Using LDA in VASP 6.6.1, the mean nearest-neighbour distance and density were calculated for 13 crystals of two elements, and these values make up the table below. While the other values come from the calculations, the mean atomic mass is fixed by the formula of each crystal.

| crystal | structure | mean nearest-neighbour distance (Å) | mean atomic mass (u) | density (g/cm³) |
|---|---|---|---|---|
| BaPb3 | R-3m | 3.331 | 190 | 10.1 |
| Na3Pb2 | Cmmm | 3.253 | 97 | 5.6 |
| CaHg | CsCl type | 3.171 | 120 | 8.1 |
| TaNb5 | P2/m | 2.796 | 108 | 10.4 |
| In3Rh | P4_2/mnm | 2.626 | 112 | 8.8 |
| LaCu5 | P6/mmm | 2.549 | 76 | 8.6 |
| MoSi2 | P6_222 | 2.543 | 51 | 6.4 |
| HgS | zinc blende | 2.527 | 116 | 7.8 |
| PdSi2 | fluorite | 2.481 | 54 | 5.7 |
| Al5Co2 | C2/m | 2.451 | 36 | 4.5 |
| MnNi3 | Cu3Au type | 2.444 | 58 | 9.3 |
| MgF2 | fluorite | 2.099 | 21 | 3.6 |
| WO3 | P6/mmm | 1.897 | 58 | 6.5 |

The two ends of the range of density are TaNb5, with the highest density of 10.4 g/cm³, and MgF2, with the lowest density of 3.6 g/cm³. In most cases, the crystals with a higher mean atomic mass are also the ones whose density is higher, so the two properties tend to rise together.

One exception can be seen when comparing HgS with MnNi3. Although HgS has the higher mean atomic mass (116 u against 58 u), its density of 7.8 g/cm³ is lower than that of MnNi3, which is 9.3 g/cm³. For HgS the volume per atom is 24.8 Å³, while for MnNi3 it is 10.3 Å³. Because density is obtained by dividing the mean atomic mass by the volume per atom, this larger volume is why HgS is the less dense crystal, even though its atoms are heavier.